### Crystals that contain ruthenium: Debye temperature, maximum zone-centre phonon frequency without LO shift and density

The table below lists the Debye temperature, maximum zone-centre phonon frequency without LO shift and density of 6 crystals that contain ruthenium, calculated with rev-vdW-DF2 in CP2K 2026.2. Keep in mind that the mean atomic mass comes straight from the formula, not from the calculations.

| crystal | structure | elastic Debye temperature (K) | mean atomic mass (u) | max. phonon at Γ, no LO shift (cm⁻¹) | density (g/cm³) |
|---|---|---|---|---|---|
| RuBi2 | Pnnm | 245 | 173.0 | 196.3 | 11.380 |
| HfRu | CsCl type | 352 | 139.8 | 160.7 | 13.764 |
| RuSbAs | Pmn2_1 | 394 | 99.3 | 274.9 | 8.318 |
| AlRu | CsCl type | 513 | 64.0 | 307.5 | 7.846 |
| GaRu | CsCl type | 413 | 85.4 | 207.2 | 10.219 |
| RuSb2 | Pnnm | 347 | 114.9 | 232.2 | 8.526 |

Of all the crystals listed, AlRu comes out with the highest Debye temperature (513 K), while RuBi2 has the lowest (245 K). The mean atomic mass mostly falls as the Debye temperature rises. HfRu and RuSb2 go against this: HfRu has a Debye temperature of 352 K and RuSb2 one of 347 K, but the mean atomic mass is 139.8 u for HfRu and 114.9 u for RuSb2, so that of HfRu is higher.